For 6 films that contain gallium we calculated the band gap and electron affinity with PBEsol, using GPAW, and the results are collected in the table below. We took structures that had already been relaxed with HSE06.

| crystal | crystal structure | film | band gap (eV) | electron affinity (eV) |
|---|---|---|---|---|
| GaCdSbSe(11-20) | R3m | 15.1 Å | 0.815 | 4.13 |
| GaHO2(010) | Pnma | 4.5 Å | 2.865 | 5.40 |
| TaGaO4(010) | P2/c | 11.2 Å | 3.004 | 4.50 |
| Al4GaAsP4(010) | Cm | 7.8 Å | 1.289 | 4.24 |
| ScGaN2(10-10) | R-3m | 3.6 Å | 0.925 | 3.52 |
| Ga2In2Te5S(010) | Cm | 4.2 Å | 1.236 | 4.12 |

On the whole, crystals with a larger band gap also tend to have a larger electron affinity, although the trend is not without exceptions. A counterexample is TaGaO4(010), whose band gap (3.004 eV) is larger than that of GaHO2(010) (2.865 eV) but whose electron affinity (4.50 eV) is smaller than the value for GaHO2(010) (5.40 eV). At one end of the range sits TaGaO4(010), whose band gap is 3.004 eV, and at the other end sits GaCdSbSe(11-20), with 0.815 eV.